**Table of c-axis Drude plasma energy and net spin moment per atom for crystals that contain cobalt**

We calculate the c-axis Drude plasma energy and net spin moment per atom of 13 crystals that contain cobalt with PBEsol, using VASP, and collect the results below.

```
crystal,structure,c-axis Drude plasma energy (eV),net moment per atom (μB)
FeCo,CsCl type,6.39,2.24
Fe2CoPd,P3m1,4.37,1.82
FeCo2Ni,P4/mmm,6.34,1.58
FeCo2Pt,P-6m2,4.17,1.54
FeCoPt,P3m1,5.09,1.54
Co4Pd,I4/mmm,5.56,1.38
Co2Rh,CdI2 type,5.95,1.28
Co2NiRh,P3m1,4.47,1.15
CoRu,P-6m2,5.22,0.75
CoNiCu,I4mm,5.85,0.72
CoNi2Ru,P3m1,4.73,0.55
Al2Co2Cu,I4/mmm,4.85,0.46
CoNiCu2,R-3m,4.93,0.43
```

We see no clear trend linking the net spin moment per atom to the c-axis Drude plasma energy in these data. FeCo has the highest c-axis Drude plasma energy in the table, at 6.39 eV, and FeCo2Pt the lowest, at 4.17 eV.